The table lists the elastic constant C11, mean nearest-neighbour distance and elastic constant C12 of 13 crystals that contain gallium, calculated with PBE in CP2K.

```
crystal	structure	C11 (GPa)	mean nearest-neighbour distance (Å)	C12 (GPa)
AlGaSbAs	P3m1	94.50	2.552	33.4
GaAlN2	P-4m2	359.73	1.923	45.6
Ga2Au	antifluorite	86.57	2.686	63.5
GaInHgTe4	I-4	35.11	2.738	15.1
GaInN2	P4/mmm	329.69	2.270	53.8
AlGaBi2	R3m	68.75	2.790	22.8
YGa3	Cu3Au type	114.26	3.032	41.9
Ga2Pt	antifluorite	130.56	2.607	99.7
Li3Ga	Fm-3m	58.35	2.771	-2.1
GaNi3Hg2	P4/mmm	146.44	2.625	123.1
GaCuSi	half-Heusler	96.26	2.520	77.8
GaPb4	I4/mmm	54.57	3.380	30.6
GaAgSi	half-Heusler	82.81	2.651	61.5
```

The highest elastic constant C11 in the table belongs to GaAlN2, 359.73 GPa, the lowest to GaInHgTe4, 35.11 GPa. A larger mean nearest-neighbour distance tends to go with a lower elastic constant C11. Against this tendency, YGa3 has a larger mean nearest-neighbour distance than GaAgSi (3.032 Å against 2.651 Å) and yet a higher elastic constant C11 (114.26 GPa against 82.81 GPa).